Table of density of states near the Fermi level and maximum atomic spin moment for crystals that contain palladium

Below are 13 crystals that contain palladium with their density of states near the Fermi level and maximum atomic spin moment. I computed every value in SIESTA 5.4.2 at the PW91 level. The geometries were relaxed with PBEsol in a separate step before I ran these calculations.

```
crystal	structure	DOS within 0.2 eV of the Fermi level (states/eV per atom)	max. spin moment of an atom (μB)
Co3Pd	Pmmm	0.989	1.788
NiPd	R-3m	1.537	0.822
FePd3	Cu3Au type	0.721	3.364
Fe2PdPt	Pmmm	0.639	2.939
MnFeNiPd	P4mm	0.647	3.665
FeCoNiPd	Pmmm	0.716	2.873
Fe2CoNi4Pd	Pmmm	0.601	2.843
Ni3Pd	Cmmm	1.612	0.725
Fe2Co3Pd3	R-3m	0.959	2.990
CoPdPt	P3m1	1.038	1.987
CoNi6Pd	P4/mmm	1.312	1.798
MnPdTe2	P-3m1	0.470	3.808
Co6Pd	C2/m	1.018	1.720
```

The density of states near the Fermi level is highest for Ni3Pd, at 1.612 states/eV per atom, and lowest for MnPdTe2, at 0.470 states/eV per atom. Most crystals with a larger maximum atomic spin moment come out with a lower density of states near the Fermi level.

This does not hold for FePd3 and Fe2CoNi4Pd: FePd3 has the larger maximum atomic spin moment of the two, 3.364 μB against 2.843 μB, and still the higher density of states near the Fermi level, 0.721 states/eV per atom against 0.601 states/eV per atom. For the 6 crystals that contain iron, the density of states near the Fermi level averages 0.714 states/eV per atom, against 1.139 states/eV per atom for the remaining ones.